Here are calculated values for 15 crystals of space group P3m1, covering band gap and mean nearest-neighbour distance, obtained with HSE06 using VASP 6.6.1.

```
crystal      band gap (eV)  mean nearest-neighbour distance (Å)
Al2PN                 0.33                                 2.02
AlAgTe2               0.53                                 2.76
MgSnPbSe3             0.55                                 2.90
Mg2ZnAs2              1.05                                 2.61
Al3Ga2InAs6           1.22                                 2.47
Cd3Se2S               1.57                                 2.60
Zn5HgSe2S4            1.85                                 2.38
AlAgSe2               1.87                                 2.55
CdS                   2.13                                 2.55
Al5InN6               2.71                                 1.90
AlAgO2                2.73                                 1.98
AlAgS2                2.86                                 2.41
ZnS                   3.30                                 2.35
AlSiCN                4.44                                 1.84
GaAl3N4               4.77                                 1.90
```

On the whole, a larger band gap goes along with a smaller mean nearest-neighbour distance in this set. This does not hold for AlAgSe2 and Al2PN: the band gap of AlAgSe2 is larger (1.87 eV compared with 0.33 eV), but its mean nearest-neighbour distance is larger, 2.55 Å against 2.02 Å.